**Computed Fermi velocity and minimum optical phonon frequency for crystals of two elements**

We worked through 12 crystals of two elements in VASP, computing the Fermi velocity and minimum optical phonon frequency of each with BEEF-vdW, and the results went into the table below.

```
crystal     structure  mean Fermi velocity (×10⁵ m/s)  min. optical phonon at Γ (cm⁻¹)
TiCu2          P6/mmm                           3.720                            70.28
TiPd             Pmma                           2.744                            72.37
SiTe2       CdI2 type                           5.133                            79.04
Cu2Mo          P6/mmm                           2.861                            80.32
Au3Pt      Cu3Au type                           6.766                            83.73
Pd3Pt      Cu3Au type                           2.425                           125.22
TiIr3      Cu3Au type                           4.530                           125.40
In2Rh    antifluorite                           8.024                           131.18
Ti3Sn      Cu3Au type                           1.941                           157.94
TiNi3      Cu3Au type                           1.613                           194.67
TiAl3      Cu3Au type                           5.060                           260.14
VSe           WC type                           2.805                           283.97
```

Between Fermi velocity and minimum optical phonon frequency we found no clear relation in this table.